**Computed mean nearest-neighbour distance and formation energy for crystals of space group R32**

We calculated the mean nearest-neighbour distance and formation energy of 9 crystals of space group R32 with MACE-MPA-0+D3(BJ), using MACE 0.3.16, and collect the results here. The column with the mean atomic mass needs no calculation, since it follows from the formula.

| crystal | mean atomic mass (u) | mean nearest-neighbour distance (Å) | formation energy (eV/atom) |
|---|---|---|---|
| CaTiAl2O6 | 23.79 | 1.89 | -3.099 |
| SrTiAl2O6 | 28.54 | 1.91 | -3.025 |
| BaTiAl2O6 | 33.52 | 1.93 | -2.871 |
| BaSc2TiO6 | 37.11 | 1.99 | -3.234 |
| LaYAl2O6 | 37.78 | 1.99 | -3.557 |
| Y2TiGeO6 | 39.43 | 2.01 | -2.816 |
| NaLiTa2O6 | 48.78 | 2.03 | -2.865 |
| Y2ZrPbO6 | 57.22 | 2.13 | -2.951 |
| YAlSe3 | 70.56 | 2.62 | -1.277 |

There is a tendency for the mean atomic mass and the mean nearest-neighbour distance to rise together, so a higher mean atomic mass usually comes with a larger mean nearest-neighbour distance. In this table, YAlSe3 has the largest mean nearest-neighbour distance, at 2.62 Å, and CaTiAl2O6 the smallest, at 1.89 Å. Along CaTiAl2O6 1.89 Å, SrTiAl2O6 1.91 Å, BaTiAl2O6 1.93 Å, where one element moves down its group and the rest stays the same, the mean nearest-neighbour distance goes up at every step.